Calculated data: electronic permittivity and density of 8 crystals of space group R-3. Method: PBE. Program: VASP.

```
crystal    electronic relative permittivity  density (g/cm³)
Li2NbBiO6                              6.97            5.905
Li2TaPO6                               4.66            5.859
Li8PbO6                                3.73            4.167
MgSnB2O6                               3.38            4.355
Li6TeO6                                3.06            3.329
InTlF6                                 2.63            5.421
NaLiN2O6                               2.40            2.234
AlGaF6                                 2.11            3.645
```

Li2NbBiO6 has the highest electronic permittivity in the table, 6.97. AlGaF6 has the lowest electronic permittivity, 2.11. There is a tendency here. Crystals with a higher density usually have a higher electronic permittivity. Compare InTlF6 with Li8PbO6. InTlF6 has the higher density (5.421 g/cm³ against 4.167 g/cm³), but its electronic permittivity is lower (2.63 against 3.73). Compare Li2NbBiO6 with Li2TaPO6. Density: 5.905 g/cm³ and 5.859 g/cm³, nearly the same. Electronic permittivity: 6.97 and 4.66, clearly different.